The following table holds the volume per atom and formation energy of 10 crystals that contain selenium. Each value was obtained from an LDA calculation in SIESTA.

```json
[
  {"crystal": "Ge8Se5S3 (P2/m)", "volume per atom (Å³)": 20.88, "formation energy (eV/atom)": -0.3032},
  {"crystal": "ZrSn2Te3SeS2 (P3m1)", "volume per atom (Å³)": 26.09, "formation energy (eV/atom)": -0.5990},
  {"crystal": "BaPd2SeC (P4mm)", "volume per atom (Å³)": 18.34, "formation energy (eV/atom)": -0.2462},
  {"crystal": "NbWTe2SeS (P3m1)", "volume per atom (Å³)": 21.89, "formation energy (eV/atom)": -0.5524},
  {"crystal": "WSe2 (P6_3/mmc)", "volume per atom (Å³)": 19.80, "formation energy (eV/atom)": -0.5295},
  {"crystal": "In2CuBiSe2 (I-4m2)", "volume per atom (Å³)": 27.97, "formation energy (eV/atom)": -0.1560},
  {"crystal": "HfSe (NiAs type)", "volume per atom (Å³)": 18.47, "formation energy (eV/atom)": -1.2071},
  {"crystal": "Mg2SeS (Ima2)", "volume per atom (Å³)": 24.11, "formation energy (eV/atom)": -1.3907},
  {"crystal": "TiMoSe2S2 (P3m1)", "volume per atom (Å³)": 18.68, "formation energy (eV/atom)": -1.0808},
  {"crystal": "Mg5TeSe4 (I4/m)", "volume per atom (Å³)": 21.10, "formation energy (eV/atom)": -1.2294}
]
```

Of all crystals in the table, In2CuBiSe2 has the largest volume per atom, at 27.97 Å³. The smallest volume per atom belongs to BaPd2SeC, at 18.34 Å³. The formation energy and the volume per atom show no clear relation in this table.

The calculations leave open whether each of these crystals can be made. Some exist only as proposals on paper.